We calculated the net spin moment per atom, work function and density of states near the Fermi level of 8 films that contain iron with optB86b-vdW, using VASP, and collect the values below. Before these calculations, all structures were relaxed with a different method, PBE.

| crystal | crystal structure | film | net moment per atom (μB) | work function (eV) | DOS within 0.2 eV of the Fermi level (states/eV per atom) |
|---|---|---|---|---|---|
| Mn2Fe3Ni5(110) | – | 9 Å, Mn at the surface | 1.901 | 4.6 | 0.91 |
| FeNi(110) | – | 9 Å, Fe at the surface | 1.715 | 4.8 | 0.97 |
| Fe3Ni5Ru2(110) | – | 9 Å, Ru at the surface | 1.426 | 5.0 | 1.17 |
| Fe3Ni5Cu2(110) | – | 9 Å, Cu at the surface | 1.132 | 4.9 | 0.89 |
| AlFe(110) | CsCl type | 6.1 Å | 0.794 | 4.9 | 1.31 |
| FeReMo(001) | – | 13 Å, Re at the surface | 0.746 | 5.5 | 1.03 |
| FeMo2(001) | – | 13 Å, Mo at the surface | 0.708 | 5.1 | 0.94 |
| FeWMo(001) | – | 13 Å, W at the surface | 0.658 | 5.4 | 0.90 |

Of all entries, Mn2Fe3Ni5(110) has the largest net spin moment per atom, 1.901 μB, and FeWMo(001) the smallest, 0.658 μB. The net spin moment per atom and the work function tend to move in opposite directions. Where the net spin moment per atom is larger, the work function is mostly smaller. Compare Fe3Ni5Ru2(110) and AlFe(110): the net spin moment per atom is 1.426 μB for Fe3Ni5Ru2(110) and 0.794 μB for AlFe(110), while the work function is 5.0 eV and 4.9 eV. Against the tendency, the work function of Fe3Ni5Ru2(110) is larger. Crystals that contain nickel (4 in the table) reach a mean net spin moment per atom of 1.543 μB, compared with 0.727 μB for the rest.